### Table of density, volume per atom and formation energy for crystals of space group P4/mmm that contain tin

Listed here are 9 crystals of space group P4/mmm that contain tin with their density, volume per atom and formation energy, as calculated with PET-OMat-S in UPET. Of the quantities listed, only the mean atomic mass is not a calculated value, because it is given by the formula.

```
crystal,density (g/cm³),mean atomic mass (u),volume per atom (Å³),formation energy (eV/atom)
Cs2SnPbBr6,4.208,107,42.265,-1.40
Rb2SnPbBr6,3.883,98,41.751,-1.34
InPtSn,10.347,143,22.928,-0.48
Sn2TeSe,6.066,111,30.385,-0.34
GeSnSe2,5.706,87,25.410,-0.29
GeSnS2,4.678,64,22.672,-0.28
TiMnCo4Sn2,8.657,72,13.810,-0.24
GeSnTe2,6.168,112,30.052,-0.16
Cd7Sn,7.906,113,23.777,0.02
```

I see a general tendency for the volume per atom to be smaller in crystals whose density is higher. GeSnTe2 has a higher density than GeSnS2 (6.168 g/cm³ against 4.678 g/cm³), yet its volume per atom is larger: 30.052 Å³ against 22.672 Å³. GeSnTe2 has more volume per atom than GeSnS2 and is still denser. The reason is the mean atomic mass, 112 u for GeSnTe2 against 64 u for GeSnS2.